The density of states near the Fermi level and work function of films that contain scandium

Calculations with PBE in SIESTA gave the density of states near the Fermi level and work function of 8 films that contain scandium. The table below shows the results.

```
crystal        crystal structure                    film  DOS within 0.2 eV of the Fermi level (states/eV per atom)  work function (eV)
ScNbRu2(110)                   –  9 Å, Nb at the surface                                                       0.78               4.248
Sc2CN(110)                P4/mmm                  11.5 Å                                                       0.52               3.888
ScCuP2(100)               P4/nmm                   5.4 Å                                                       0.45               4.472
ScNiSi(010)                 Pnma                   4.0 Å                                                       0.56               3.452
ScNi2Si2(100)             I4/mmm                   3.8 Å                                                       0.69               4.223
ScAlRu2(110)                   –  9 Å, Al at the surface                                                       1.03               4.399
ScRu(110)                      –  9 Å, Sc at the surface                                                       0.90               3.597
YScP2(001)                     –  11 Å, Y at the surface                                                       0.13               3.634
```

In this table, the density of states near the Fermi level and the work function show no clear relation. The 3 crystals that contain ruthenium have a mean density of states near the Fermi level of 0.90 states/eV per atom. The others have a mean of 0.47 states/eV per atom.